This table reports calculated volume per atom and density for 12 crystals that contain copper. All values come from PET-OMAD-S calculations performed in UPET 0.3.1.

```
crystal     structure  volume per atom (Å³)  density (g/cm³)
NaCuCl2          R-3m                  18.3             3.56
LiCuBrCl         P3m1                  20.8             3.71
CaCu2Si2         Fmmm                  15.7             4.72
AlCuSe2        Pmn2_1                  21.5             4.81
NaCuMoN2        P-4m2                  14.4             4.85
Cu2SnS3          Imm2                  19.5             4.85
GaCuI4            I-4                  35.2             5.04
BaCuF4         Cmc2_1                  14.1             5.45
GaCuSe2           R3m                  21.7             5.58
In4Cu4Se7S       Imm2                  23.7             5.70
Cu3Ag3Sn2          Pm                  16.0             9.74
Cu2Pt           P-3m1                  12.8            13.90
```

Within this set, the volume per atom offers no reliable guide to the density. Dividing the mean atomic mass in u by the volume per atom in Å³ and multiplying the result by 1.6605 gives the density in g/cm³.